**On the minimum direct gaps of crystals of space group R3m**

In the table that follows, 8 crystals of space group R3m are listed together with their minimum direct gaps, as calculated with HLE17 in VASP 6.6.1. The structures used here had previously been relaxed with HSE06. No calculation enters the mean atomic mass, which is fixed by the formula of each crystal.

| crystal | minimum direct gap (eV) | mean atomic mass (u) |
|---|---|---|
| InCdSbSe | 0.176 | 107.0 |
| GeTe | 1.161 | 100.1 |
| GaCdSbSe | 0.434 | 95.7 |
| Zn3Hg2Se4S | 0.784 | 94.5 |
| AlCdSbSe | 1.167 | 85.0 |
| Mg2Zn3Se4S | 2.615 | 59.3 |
| Zn3Be2Se4S | 2.942 | 56.2 |
| Sc2SeC | 1.206 | 45.2 |

Among the crystals listed, Zn3Be2Se4S has the largest minimum direct gap, at 2.942 eV, whereas the smallest minimum direct gap, 0.176 eV, belongs to InCdSbSe. The minimum direct gap and the mean atomic mass are broadly related in the opposite sense, a larger minimum direct gap usually going with a lower mean atomic mass. The tendency does not hold for GeTe and GaCdSbSe. Here GeTe has the larger minimum direct gap (1.161 eV, against 0.434 eV for GaCdSbSe), but its mean atomic mass, 100.1 u, is higher than the 95.7 u found for GaCdSbSe. A mean minimum direct gap of 2.114 eV is obtained for the 3 crystals that contain sulfur, as compared with 0.829 eV for the others. In the series AlCdSbSe 1.167 eV, GaCdSbSe 0.434 eV, InCdSbSe 0.176 eV, in which a single element is replaced by the next one down its group, the minimum direct gap falls at each step.